Crystals of three elements compared by Poisson's ratio, bulk modulus and mean nearest-neighbour distance

The table lists the Poisson's ratio, bulk modulus and mean nearest-neighbour distance of 7 crystals of three elements, all calculated with SevenNet-l3i5 in SevenNet.

\begin{tabular}{lrrr}
\hline
crystal & Poisson's ratio & bulk modulus (GPa) & mean nearest-neighbour distance (Å) \\
\hline
AlIn5P6 (Cm) & 0.2456 & 62.7 & 2.50 \\
TaNbN2 (Pmma) & 0.2868 & 324.7 & 2.22 \\
AlInTe2 (R-3m) & 0.3134 & 32.1 & 2.99 \\
Ni2Pt7Ir (Cm) & 0.3177 & 160.3 & 2.67 \\
MgZnO2 (R-3m) & 0.3199 & 161.3 & 2.14 \\
Si5Ge2C3 (P3m1) & 0.3842 & 96.5 & 2.10 \\
V4CrN5 (I4/m) & 0.3950 & 281.3 & 1.97 \\
\hline
\end{tabular}

Where the Poisson's ratio is higher, the mean nearest-neighbour distance tends to be smaller. AlInTe2 and AlIn5P6 break the tendency. The Poisson's ratio is higher for AlInTe2 (0.3134, against 0.2456), while the mean nearest-neighbour distance is larger for AlInTe2 (2.99 Å, against 2.50 Å). The Poisson's ratio is highest for V4CrN5 and lowest for AlIn5P6: 0.3950 against 0.2456.